# The band gap and formation energy of crystals of space group P2/m that contain oxygen

For 11 crystals of space group P2/m that contain oxygen, the band gap and formation energy were calculated with PBE, using GPAW 26.7.0, and are collected in the table below.

| crystal | band gap (eV) | formation energy (eV/atom) |
|---|---|---|
| Zr2HfGeO8 | 2.19 | -2.922 |
| Hf3GeO8 | 2.38 | -2.919 |
| Nb2O5 | 1.70 | -2.673 |
| ZrSi3O8 | 1.33 | -2.613 |
| TiSi3O8 | 1.22 | -2.609 |
| Ta3NbO8 | 0.00 | -2.557 |
| Mg8ZnCdO10 | 2.72 | -2.348 |
| Sr5SbP2O12 | 0.00 | -2.272 |
| HfGeSn2O8 | 1.25 | -2.049 |
| Sc4Te3O3 | 0.00 | -1.899 |
| HfCu4SnO8 | 0.00 | -1.204 |

- The 3 crystals that contain germanium have a mean band gap of 1.94 eV. For the others, the mean is 0.87 eV.
- On the whole, the formation energy and the band gap move in opposite directions: where the formation energy is higher, the band gap is mostly smaller.
- Compare Mg8ZnCdO10 with Nb2O5: the formation energy is higher for Mg8ZnCdO10 (-2.348 eV/atom) than for Nb2O5 (-2.673 eV/atom), while the band gap of Mg8ZnCdO10 (2.72 eV) is larger than that of Nb2O5 (1.70 eV). This is an exception to the tendency.

With PBE, calculated band gaps tend to come out smaller than measured values.